The table below lists the distance to the site's neighbours and density of states near the Fermi level of 13 point defects in crystals that contain titanium, all of which were calculated with rev-vdW-DF2 in VASP.

| crystal | crystal structure | defect | mean distance to neighbours (Å) | DOS within 0.4 eV of the Fermi level (states/eV per atom) |
|---|---|---|---|---|
| Ti | P6/mmm | 5.56% Sc | 2.8949 | 1.2 |
| TiMoTe2S2 | P-6m2 | W-doped, cell of 24 atoms | 2.7217 | 0.6 |
| TiTe2 | CdI2 type | Nb-doped, cell of 27 atoms | 2.8017 | 0.6 |
| Ti3MoTe4Se4 | P3m1 | 25% Bi | 3.0633 | 0.6 |
| TiTaTe4 | P-3m1 | Zr-doped, cell of 24 atoms | 2.8520 | 0.6 |
| TiPbSe3 | R3m | 25% Nb | 2.6391 | 0.5 |
| TiWTe4 | P-6m2 | Br-doped, cell of 24 atoms | 2.6340 | 0.4 |
| HfTiSe4 | P-3m1 | 25% As | 2.6010 | 0.4 |
| ZrTi2Se3S3 | P3m1 | 16.7% As | 2.6711 | 0.4 |
| TiMoSe2S2 | P3m1 | Sb-doped, cell of 24 atoms | 2.9795 | 0.3 |
| TiPtS4 | P-3m1 | Fe-doped, cell of 24 atoms | 2.3492 | 0.3 |
| TiMoS4 | R3m | P-doped, cell of 24 atoms | 2.4207 | 0.3 |
| TiPtSe2S2 | P-3m1 | Sc-doped, cell of 24 atoms | 2.5704 | 0.2 |

Within the table, Ti3MoTe4Se4 with 25% Bi has the largest distance to the site's neighbours, at 3.0633 Å, while Fe-doped TiPtS4 has the smallest, at 2.3492 Å. A general tendency emerges from the data, in that a larger distance to the site's neighbours is usually found in crystals with a higher density of states near the Fermi level. One pair that departs from this trend is TiPbSe3 with 25% Nb and Sb-doped TiMoSe2S2. Although the density of states near the Fermi level of TiPbSe3 with 25% Nb is higher (0.5 states/eV per atom compared with 0.3 states/eV per atom), its distance to the site's neighbours of 2.6391 Å is smaller than the 2.9795 Å found for Sb-doped TiMoSe2S2.